Each row of the table corresponds to one of 7 crystals that contain sodium and gives its band gap, bulk modulus and elastic constant C13. The values were calculated with PBE using Quantum ESPRESSO 7.5.

| crystal | structure | band gap (eV) | bulk modulus (GPa) | C13 (GPa) |
|---|---|---|---|---|
| NaLiLa2Se4 | P4/mmm | 0.54 | 50.1 | 18 |
| NaNbS2 | P6_3/mmc | 0.60 | 76.6 | 37 |
| NaSbF4 | R-3m | 3.70 | 47.3 | 26 |
| Na2HCl | R-3m | 3.96 | 21.8 | 12 |
| NaBiF4 | R-3m | 4.47 | 45.3 | 23 |
| Na4BrCl3 | I4/mmm | 4.67 | 22.3 | 11 |
| NaYF4 | R-3m | 6.75 | 50.3 | 24 |

Among the crystals listed, the highest elastic constant C13 belongs to NaNbS2 (37 GPa) and the lowest elastic constant C13 to Na4BrCl3 (11 GPa). A higher elastic constant C13 mostly goes together with a higher bulk modulus in this set, with some exceptions. One departure from this trend is NaSbF4: its elastic constant C13 of 26 GPa is higher than that of NaLiLa2Se4 (18 GPa), yet its bulk modulus, 47.3 GPa, is lower than the 50.1 GPa of NaLiLa2Se4.